A table of lattice parameter c, minimum optical phonon frequency and Fermi velocity for crystals of the CdI2 type

Below are the lattice parameter c, minimum optical phonon frequency and Fermi velocity of 8 crystals of the CdI2 type. All values were calculated with rVV10 in the unnamed plane-wave code.

| crystal | c (Å) | min. optical phonon at Γ (cm⁻¹) | mean Fermi velocity (×10⁵ m/s) |
|---|---|---|---|
| CoI2 | 6.51 | 63 | 1.1 |
| NiS2 | 4.79 | 216 | 3.8 |
| TaO2 | 4.67 | 305 | 3.0 |
| SiTe2 | 6.74 | 77 | 5.0 |
| IrTe2 | 5.57 | 111 | 5.2 |
| Al2Co | 6.13 | 168 | 4.7 |
| TiTe2 | 6.62 | 95 | 3.7 |
| ZrTe2 | 6.74 | 97 | 4.0 |

Among these crystals, the Fermi velocity is highest for IrTe2 (5.2 ×10⁵ m/s) and lowest for CoI2 (1.1 ×10⁵ m/s). For these crystals, knowing the lattice parameter c says little about the Fermi velocity.